# Calculated band gaps for crystals of space group Amm2 that contain selenium

The table below lists band gaps for 6 crystals of space group Amm2 that contain selenium, calculated with r2SCAN in VASP. Structural relaxation was done beforehand with PBEsol. The mean atomic masses were worked out from the formulas alone.

```
crystal	mean atomic mass (u)	band gap (eV)
Zr2Pb2Te3Se3	121.7	0.00
SrHf2PbSe6	112.6	0.83
MgHg3Se2S2	106.0	0.26
ZnCoCu4Pb2Se8	89.0	0.00
MgCd3Se2S2	72.9	1.69
MgZn3Se2S2	55.3	2.35
```

For MgZn3Se2S2 2.35 eV, MgCd3Se2S2 1.69 eV, MgHg3Se2S2 0.26 eV, only one element changes, moving down a group, and the band gap falls throughout. In most pairs of crystals, the one with the larger band gap has the lower mean atomic mass. Compare SrHf2PbSe6 and ZnCoCu4Pb2Se8: band gap 0.83 eV and 0.00 eV, mean atomic mass 112.6 u and 89.0 u. Here the crystal with the larger band gap has the higher mean atomic mass, against the trend. Averaged over the 3 crystals that contain lead, the band gap is 0.28 eV. For the rest it is 1.43 eV.